### Point defects in crystals that contain sulfur: calculated change in volume per atom and distance to the site's neighbours

This memo covers 15 point defects in crystals that contain sulfur. Their change in volume per atom and distance to the site's neighbours come from PBE+D3(BJ) calculations run in GPAW and are given in the table that follows.

| crystal | crystal structure | defect | change in volume (%) | mean distance to neighbours (Å) |
|---|---|---|---|---|
| ZrHf2Se3S3 | P3m1 | V-doped, cell of 36 atoms | −1.87 | 2.49 |
| WMoTeS3 | P3m1 | Se-doped, cell of 36 atoms | 0.57 | 2.54 |
| WS2 | P6_3/mmc | 6.25% Br, +2.4% biaxial strain in the (0001) plane | 0.76 | 2.65 |
| WMoTe2S2 | P3m1 | 12.5% Sb | 1.83 | 2.69 |
| ZrHfTeSeS2 | Pm | Cl-doped, cell of 24 atoms | −0.03 | 2.68 |
| InS | P6_3/mmc | Si-doped, cell of 32 atoms | −1.50 | 2.32 |
| NbWS4 | P-6m2 | Cr-doped, cell of 24 atoms | −1.92 | 2.34 |
| ZrMoTeS3 | P3m1 | 16.7% I | 5.65 | 2.82 |
| W3MoS8 | P-6m2 | 16.7% Ta | 0.85 | 2.44 |
| ZrTiSe2S2 | P3m1 | I-doped, −3% biaxial strain in the (0001) plane, cell of 24 atoms | 2.01 | 2.90 |
| In4TeSe2S | P3m1 | 12.5% As | 0.07 | 2.61 |
| WMo3Se2S6 | Pm | 8.33% Bi | 2.87 | 2.87 |
| GaS | R-3m | Sn-doped, cell of 28 atoms | 2.47 | 2.63 |
| Hf2Se3S | P3m1 | P-doped, cell of 24 atoms | −1.45 | 2.55 |
| MoTeS | P-3m1 | 8.33% Re | −0.49 | 2.68 |

The table shows a positive tendency between change in volume per atom and distance to the site's neighbours. A larger change in volume per atom mostly comes with a larger distance to the site's neighbours. A counterexample: W3MoS8 with 16.7% Ta (change in volume per atom 0.85 %, distance to the site's neighbours 2.44 Å) and MoTeS with 8.33% Re (change in volume per atom −0.49 %, distance to the site's neighbours 2.68 Å). The change in volume per atom of W3MoS8 with 16.7% Ta is larger, yet its distance to the site's neighbours is smaller.